This entry gives Young's modulus and transverse speed of sound for 11 crystals that contain iron. The values come from PET-OMat-S calculations in UPET.

```
crystal      structure  Young's modulus (GPa)  transverse speed of sound (km/s)
FeReB8            C2/m                  456.7                             5.210
Fe4B3             C2/c                  353.8                             4.474
MnFe3Co4B4        Amm2                  314.9                             4.005
FeCoB             Ima2                  314.5                             3.956
FeNi2Ir3          P3m1                  312.9                             2.725
FeRuSi4           Pmma                  234.4                             4.099
Cd2Fe3Co3C2       P4mm                  208.0                             3.047
Mn2Fe3            C2/m                  197.2                             3.026
FeCo6Sb         P4/mmm                  178.4                             2.776
Mn3Fe3Si2        P-6m2                  177.4                             3.062
LaGa5Fe         P4/mmm                  121.9                             2.718
```

For transverse speed of sound, the top value is 5.210 km/s, for FeReB8. The bottom value is 2.718 km/s, for LaGa5Fe. A higher Young's modulus mostly goes with a higher transverse speed of sound in this table. An example that breaks the trend is FeNi2Ir3, whose Young's modulus of 312.9 GPa is higher than the 177.4 GPa of Mn3Fe3Si2, but whose transverse speed of sound of 2.725 km/s is lower than the 3.062 km/s of Mn3Fe3Si2. The 4 crystals that contain boron have a mean transverse speed of sound of 4.411 km/s. The others have a mean transverse speed of sound of 3.065 km/s. Compare FeCoB with FeNi2Ir3. Young's modulus: 314.5 GPa and 312.9 GPa, nearly the same. Transverse speed of sound: 3.956 km/s and 2.725 km/s, clearly different.